# The elastic constant C44 and Young's modulus of selected crystals that contain silicon, as calculated

What follows is a table of elastic constant C44 and Young's modulus for 10 crystals that contain silicon, computed with UPET 0.3.1 at the PET-OMat-S level.

| crystal | C44 (GPa) | Young's modulus (GPa) |
|---|---|---|
| CoPtSi2Ge2 (R-3m) | 34 | 88.8 |
| Ni2PtRu2Si10 (R3m) | 34 | 90.3 |
| Mg3AlSi8 (R-3m) | 29 | 91.7 |
| Si5Sn2 (R3m) | 37 | 101.0 |
| TaNbSiC (R3m) | 24 | 108.9 |
| Co2PtSi6 (P-3m1) | 53 | 135.4 |
| Ti3Pd3Si2Ge (P-62m) | 85 | 160.4 |
| Si7C (P-43m) | 80 | 161.5 |
| TiNiSi4 (R-3m) | 89 | 163.1 |
| Co4NiSi10 (R-3m) | 61 | 174.6 |

Among the crystals listed, the highest Young's modulus belongs to Co4NiSi10 (174.6 GPa) and the lowest Young's modulus to CoPtSi2Ge2 (88.8 GPa). Looking at the elastic constant C44 and the Young's modulus side by side, the two tend to increase together: a higher elastic constant C44 mostly comes with a higher Young's modulus. An example that runs the other way is CoPtSi2Ge2, whose elastic constant C44 of 34 GPa is higher than the 24 GPa of TaNbSiC, while its Young's modulus, 88.8 GPa, is lower than the 108.9 GPa found for TaNbSiC. For the 3 crystals that contain platinum, the mean Young's modulus comes to 104.8 GPa, against 137.3 GPa for the other entries. It should be kept in mind that calculations like these cannot tell whether all of the crystals can be made, and some of them have so far existed only on paper.